The table below has 8 crystals of space group Amm2 in it. The columns are longitudinal speed of sound and volume per atom. None of it is measured. It all comes from PET-OMAD-S runs in UPET. These results say nothing about whether the crystals can be made. Some of them have only been proposed on paper.

```
crystal,longitudinal speed of sound (km/s),volume per atom (Å³)
Zr2HfTiSi8,6.7,15.6
Ti2VPd3Ge3,5.4,14.9
Zr2GaBi,4.1,21.5
HfTi3CN,6.9,13.2
Zn4TeSe2S,4.3,22.9
Ca2SnSb,3.8,28.8
NbWSi3Ge,6.6,14.2
Sc3CuAu2Si3,5.2,16.3
```

The longitudinal speed of sound and the volume per atom mostly pull in opposite directions. The crystals with the higher longitudinal speed of sound tend to have the smaller volume per atom. Here's an exception. The longitudinal speed of sound of Zr2HfTiSi8, 6.7 km/s, is higher than the 5.4 km/s of Ti2VPd3Ge3. Even so, the volume per atom of Zr2HfTiSi8 is larger: 15.6 Å³, where Ti2VPd3Ge3 has 14.9 Å³. The longitudinal speed of sound runs from 3.8 km/s for Ca2SnSb up to 6.9 km/s for HfTi3CN. There are 3 crystals here that contain titanium. On average their longitudinal speed of sound is 6.3 km/s, against 4.8 km/s for the remaining ones.